### Results for crystals of space group Cm that contain nitrogen: densities

Using VASP 6.6.1 with PBEsol, I calculated the densities of 10 crystals of space group Cm that contain nitrogen, as listed below. Unlike the other columns, the mean atomic mass came from the formula alone.

```
crystal      density (g/cm³)  mean atomic mass (u)
Hf2TaNb2CN4            11.97                 79.18
NbVN2                   7.46                 42.97
La4B2N2O3               6.95                 59.39
Zr3Ti3C2N4              6.34                 41.44
Ga2SbN                  6.16                 68.80
TaNb3N4O4               6.00                 48.31
Ga3B3As2N4              5.58                 37.29
In2B4P3N3               4.83                 33.99
YScAl3N5                4.63                 28.48
Al3Ga3PN5               4.42                 32.59
```

Crystals with a higher density mostly had a higher mean atomic mass as well. One exception was NbVN2: its density was higher than that of Ga2SbN (7.46 g/cm³ against 6.16 g/cm³), yet its mean atomic mass was lower (42.97 u against 68.80 u). The lower density of Ga2SbN despite its heavier atoms came down to volume. Each atom occupied 18.558 Å³ in Ga2SbN but only 9.569 Å³ in NbVN2, and density is mean atomic mass divided by volume per atom. The 3 crystals that contain niobium had a mean density of 8.48 g/cm³, against 5.56 g/cm³ for the rest.